# Worked example: mean nearest-neighbour distance and band gap of crystals that contain scandium

For this exercise we calculated the mean nearest-neighbour distance and band gap of 10 crystals that contain scandium with PBEsol, using Quantum ESPRESSO, and collected the results in the table. The mean atomic mass is included for comparison. It is taken from the formula and does not depend on the calculations.

```
crystal       structure  mean atomic mass (u)  mean nearest-neighbour distance (Å)  band gap (eV)
ScTe          rock salt                    86                               2.9004           0.00
LiSc          CsCl type                    26                               2.9892           0.00
Y4Sc3GaN8          P2/m                    42                               2.2738           0.17
Sc2GaInN4          P2/m                    41                               2.2092           1.57
ScIn2Cu3O6        P-3m1                    47                               1.9016           0.56
Sc2SN            P4/mmm                    34                               2.4164           0.00
YScO3              Imma                    36                               2.0999           3.58
La2ScInO6         Fm-3m                    53                               2.1850           2.46
ScTe        zinc blende                    86                               2.7930           0.00
LiSc             P4/mmm                    26                               2.9569           0.00
```

Crystals with a larger mean nearest-neighbour distance mostly have a smaller band gap, although this is a tendency rather than a strict rule. Compare La2ScInO6 with ScIn2Cu3O6. Although La2ScInO6 has the larger mean nearest-neighbour distance of the two (2.1850 Å against 1.9016 Å), its band gap of 2.46 eV is larger than the 0.56 eV of ScIn2Cu3O6. The mean nearest-neighbour distance ranges from 1.9016 Å for ScIn2Cu3O6 to 2.9892 Å for LiSc (CsCl type).